We calculated the volume per atom, density and band gap of 10 crystals that contain lithium. The method was HSE06, and the program was VASP 6.6.1. The results fill the table below. No calculation went into the mean atomic mass. The formula determines it.

| crystal | volume per atom (Å³) | mean atomic mass (u) | density (g/cm³) | band gap (eV) |
|---|---|---|---|---|
| Li2HgSiTe3S (Cm) | 27.781 | 82.18 | 4.9 | 1.58 |
| Li3NbTe3Se (R3m) | 34.989 | 71.94 | 3.4 | 2.32 |
| LiInSe2 (R-3m) | 21.481 | 69.93 | 5.4 | 1.67 |
| Li2AlPt (F-43m) | 13.550 | 58.99 | 7.2 | 0.00 |
| Na2LiSb (Heusler) | 24.392 | 43.67 | 3.0 | 1.18 |
| Li3BiO4 (I-43m) | 10.175 | 36.72 | 6.0 | 2.87 |
| LiGaS2 (I-42d) | 19.993 | 35.20 | 2.9 | 4.23 |
| Li6Br3N (P-3m1) | 16.174 | 29.54 | 3.0 | 3.11 |
| Li3NbO4 (I-42m) | 11.371 | 22.22 | 3.2 | 7.10 |
| Li8ZrSnO8 (Amm2) | 10.534 | 21.86 | 3.4 | 5.04 |

At the top for volume per atom stands Li3NbTe3Se, with 34.989 Å³. At the bottom stands Li3BiO4, with 10.175 Å³. As a rule, the volume per atom goes up with the mean atomic mass. It is a tendency, not a law. Li2AlPt and LiGaS2 go against the trend. The mean atomic mass is 58.99 u for Li2AlPt and 35.20 u for LiGaS2. But the volume per atom is 13.550 Å³ for Li2AlPt and 19.993 Å³ for LiGaS2, so it is smaller for Li2AlPt. The 3 crystals that contain oxygen have a mean volume per atom of 10.693 Å³. The others average 22.623 Å³.